We calculated the band gaps for 6 crystals of space group Cmmm using WC in ABINIT, and the results are gathered in the table. The geometries used here come from an earlier relaxation with PBEsol, not with the method that produced the tabulated values. Unlike the other columns, the mean atomic mass comes from the formula alone and needs no calculation.

| crystal | mean atomic mass (u) | band gap (eV) |
|---|---|---|
| ScZr2InN4 | 49.8 | 0.00 |
| YZr2InN4 | 55.3 | 0.00 |
| HfGeO4 | 52.5 | 1.61 |
| SnSiO4 | 35.1 | 2.05 |
| ZrSiO4 | 30.6 | 1.38 |
| SiGeO4 | 27.5 | 3.00 |

By and large, the band gap and the mean atomic mass move in opposite directions here: where the band gap is larger, the mean atomic mass is usually lower. The trend does not hold for HfGeO4 compared with ScZr2InN4. Although HfGeO4 has the larger band gap, 1.61 eV against 0.00 eV, its mean atomic mass of 52.5 u is higher than the 49.8 u of ScZr2InN4. Averaged over the 3 crystals that contain zirconium, the band gap is 0.46 eV, compared with 2.22 eV for the rest.

With WC, calculated band gaps usually come out too small compared with measurement.